What follows is a table of densities of states near the Fermi level for 8 crystals that contain silver, computed with r2SCAN in Quantum ESPRESSO. The structures were not relaxed with the same method. That step had been done with PBE beforehand. The mean atomic mass column did not need any calculation, since it comes straight from the chemical formula.

```
crystal,structure,DOS within 0.2 eV of the Fermi level (states/eV per atom),mean atomic mass (u)
LiAgCl3,R3c,0.52,44.23
YVCoAg,Amm2,0.59,76.66
AgOsS3,R3c,0.66,78.86
Cu3AgPt,R3m,0.31,98.72
LaZnAg,P-6m2,0.67,104.05
AgAu,CsCl type,0.26,152.42
AgAu,WC type,0.28,152.42
AgIrW2,Pmm2,0.65,166.94
```

The density of states near the Fermi level does not follow the mean atomic mass in any obvious way in this set. The density of states near the Fermi level is highest for LaZnAg (0.67 states/eV per atom) and lowest for AgAu (CsCl type) (0.26 states/eV per atom).